### Results for crystals of three elements: formation energy, minimum direct gap and effective electron mass

Below are 14 crystals of three elements with their formation energy, minimum direct gap and effective electron mass. All values come from r2SCAN calculations run in GPAW.

| crystal | formation energy (eV/atom) | minimum direct gap (eV) | electron mass (mₑ) |
|---|---|---|---|
| TaNbO5 (Cmcm) | -2.83 | 1.754 | 0.432 |
| AlPO4 (P6_422) | -2.77 | 6.304 | 0.545 |
| RbNaF2 (P4/mmm) | -2.73 | 5.722 | 0.549 |
| SrMgO2 (P4/mmm) | -2.57 | 2.699 | 0.307 |
| CsBaBr3 (Pnma) | -2.45 | 5.021 | 0.376 |
| Lu3AsSe3 (R3m) | -1.70 | 1.255 | 0.544 |
| In4CO4 (Cmc2_1) | -1.08 | 1.450 | 0.184 |
| NaInSe2 (I-42d) | -1.00 | 1.948 | 0.243 |
| Cd5PbS6 (Cm) | -0.74 | 1.970 | 0.317 |
| ZnHgS2 (P6_3mc) | -0.59 | 0.839 | 0.109 |
| Al3Ga4As7 (Cm) | -0.53 | 1.625 | 0.097 |
| Si5GeP8 (Cc) | -0.01 | 0.790 | 0.436 |
| Si3Ge2Sn (Imm2) | 0.08 | 0.314 | 0.163 |
| In2BN3 (P6_3mc) | 0.13 | 0.666 | 0.106 |

The effective electron mass is largest for RbNaF2 and smallest for Al3Ga4As7, with values of 0.549 mₑ and 0.097 mₑ. Crystals with a larger effective electron mass mostly have a lower formation energy. The tendency does not hold for Si5GeP8 and In4CO4. With an effective electron mass of 0.436 mₑ against 0.184 mₑ, Si5GeP8 still has a formation energy of -0.01 eV/atom, which is higher than the -1.08 eV/atom of In4CO4. Among the 3 crystals that contain indium, the effective electron mass averages 0.178 mₑ. The other crystals average 0.352 mₑ.